# Comparing mean nearest-neighbour distance, minimum direct gap and electron affinity across sheets that contain molybdenum

For 6 sheets that contain molybdenum, we worked out the mean nearest-neighbour distance, minimum direct gap and electron affinity. The method was LAK, and the program was VASP 6.6.1. The table shows the values.

\begin{tabular}{lrrr}
\hline
crystal & mean nearest-neighbour distance (Å) & minimum direct gap (eV) & electron affinity (eV) \\
\hline
W3MoTe8 & 2.746 & 1.103 & 3.658 \\
W3MoSe8 & 2.546 & 1.574 & 3.789 \\
MoTe2 & 2.755 & 1.102 & 3.814 \\
W3MoS8 & 2.417 & 1.848 & 4.202 \\
W3MoO8 & 2.042 & 2.082 & 5.449 \\
MoO3 & 1.760 & 3.513 & 6.301 \\
\hline
\end{tabular}

The crystals follow opposite orders for mean nearest-neighbour distance and for minimum direct gap, without exception. The minimum direct gap is largest for MoO3, at 3.513 eV. It is smallest for MoTe2, at 1.102 eV.